The following table reports the maximum gap near the Fermi level and maximum atomic spin moment of 6 nitrogen interstitials. All values were computed at the PBE level with CP2K.

```
crystal     crystal structure                            defect  max. gap near the Fermi level (eV)  max. spin moment of an atom (μB)
Ti2N2O                 Cmc2_1  N interstitial, cell of 31 atoms                               0.623                              0.35
YN                zinc blende  N interstitial, cell of 33 atoms                               1.244                              0.37
Si3N4                  P6_3/m  N interstitial, cell of 29 atoms                               1.903                              0.48
TiO2                 P4_2/mnm  N interstitial, cell of 25 atoms                               0.960                              0.61
AlGa3In4N8                P-4  N interstitial, cell of 33 atoms                               0.221                              0.73
Al2GaBN4                 Aem2  N interstitial, cell of 33 atoms                               1.213                              0.73
```

Within this set, the maximum atomic spin moment does not vary in any consistent way with the maximum gap near the Fermi level. The largest maximum gap near the Fermi level in the table is that of the N interstitial in Si3N4, at 1.903 eV, whereas the N interstitial in AlGa3In4N8, at 0.221 eV, has the smallest.